Maximum gap near the Fermi level, distance to the site's neighbours and change in volume per atom of point defects in crystals that contain germanium

Below are 17 point defects in crystals that contain germanium. We calculated their maximum gap near the Fermi level, distance to the site's neighbours and change in volume per atom with r2SCAN, using the unnamed plane-wave code.

```
crystal     crystal structure                      defect  max. gap near the Fermi level (eV)  mean distance to neighbours (Å)  change in volume (%)
Mg2HfGeO6                  R3  Al-doped, cell of 40 atoms                               4.721                           1.9382                 −1.83
CaGe2O5                  Pbam  Si-doped, cell of 32 atoms                               3.779                           1.7515                 −1.50
GeTe                      R3m   V-doped, cell of 32 atoms                               0.614                           2.9386                 −1.14
Si2Ge3Sn                   Cm   P-doped, cell of 36 atoms                               0.292                           2.3843                 −0.84
Ge                   P6_3/mmc  Co-doped, cell of 48 atoms                               0.256                           2.2745                 −0.79
ZnAg2GeTe4                I-4  Ga-doped, cell of 32 atoms                               0.463                           2.6303                 −0.35
ZnGeP2                  I-42d  Si-doped, cell of 32 atoms                               1.085                           2.3802                  0.43
Si5Ge7Sn2                Imm2  Al-doped, cell of 28 atoms                               0.321                           2.4903                  0.70
Na2Ge3P3                 C2/m  Sb-doped, cell of 48 atoms                               1.360                           2.6414                  1.18
MgGeAs2                 I-42d  Se-doped, cell of 32 atoms                               0.552                           2.6324                  1.56
Al2SiGeO7                  Cm                     3.57% F                               2.430                           1.6668                  2.12
SiGe3O8                    C2                    8.33% Bi                               2.388                           2.1001                  3.00
CaTiGeO5                 C2/c  Pb-doped, cell of 32 atoms                               2.416                           2.0289                  3.50
Si3Ge5Sn2                Imm2  Bi-doped, cell of 30 atoms                               0.302                           2.7411                  3.71
MgGeP2                  I-42d                      25% Pb                               1.287                           2.5838                  4.79
MgGeN2                   R-3m   S-doped, cell of 28 atoms                               2.215                           2.3426                  6.76
Si2GeO6                    C2  Bi-doped, cell of 36 atoms                               3.747                           2.1009                  6.86
```

Al-doped Mg2HfGeO6 has the largest maximum gap near the Fermi level in the table, with 4.721 eV. Co-doped Ge has the smallest maximum gap near the Fermi level, with 0.256 eV. Compare the distance to the site's neighbours and maximum gap near the Fermi level columns. Mostly, where the distance to the site's neighbours is larger, the maximum gap near the Fermi level is smaller. Take Sb-doped Na2Ge3P3 and Co-doped Ge. The distance to the site's neighbours of Sb-doped Na2Ge3P3 is larger (2.6414 Å vs. 2.2745 Å), but its maximum gap near the Fermi level is larger (1.360 eV vs. 0.256 eV). This goes against the trend. Likewise, V-doped GeTe does not follow the trend when set against P-doped Si2Ge3Sn. Its distance to the site's neighbours is larger (2.9386 Å versus 2.3843 Å). But its maximum gap near the Fermi level is larger (0.614 eV versus 0.292 eV). Compare P-doped Si2Ge3Sn and S-doped MgGeN2. The distance to the site's neighbours is nearly equal (2.3843 Å and 2.3426 Å). The maximum gap near the Fermi level, however, is 0.292 eV and 2.215 eV.